### Crystals that contain oxygen: density, shear modulus and volume per atom

Below, 13 crystals that contain oxygen are listed together with their density, shear modulus and volume per atom. All values were obtained from calculations with PBE in the unnamed plane-wave code.

| crystal | structure | density (g/cm³) | shear modulus (GPa) | volume per atom (Å³) |
|---|---|---|---|---|
| Si2GeO6 | C2 | 3.043 | 36 | 13.628 |
| SiGeO4 | P2_1/c | 5.143 | 157 | 8.863 |
| Sr2HfTiO6 | Amm2 | 6.122 | 71 | 13.498 |
| HfSiO4 | Cmmm | 7.188 | 129 | 10.418 |
| Nb2ZnCdO7 | C2 | 4.809 | 20 | 14.928 |
| SrHf2SnO6 | Pmm2 | 7.551 | 57 | 14.499 |
| GeSnO4 | Cmmm | 6.347 | 99 | 11.134 |
| SiGe2SnO8 | P1 | 3.526 | 20 | 16.485 |
| SnPbO3 | cubic perovskite | 8.857 | 80 | 14.020 |
| MgGeSn2O6 | R3 | 5.623 | 45 | 12.708 |
| Sc3GaO6 | R-3 | 4.175 | 73 | 11.957 |
| ZnBe3O4 | Amm2 | 3.770 | 80 | 8.611 |
| CeSnO4 | I4_1/amd | 5.774 | 33 | 15.472 |

In most cases, the volume per atom is smaller where the shear modulus is higher. The tendency is not followed by SnPbO3 and MgGeSn2O6. Although the shear modulus of SnPbO3 is higher (80 GPa against 45 GPa), its volume per atom is larger than that of MgGeSn2O6 (14.020 Å³ against 12.708 Å³). A similar exception is presented by HfSiO4 in comparison with ZnBe3O4. Although a higher shear modulus is computed for HfSiO4 (129 GPa, against 80 GPa for ZnBe3O4), a volume per atom of 10.418 Å³ is obtained, which is larger than the value of 8.611 Å³ for ZnBe3O4.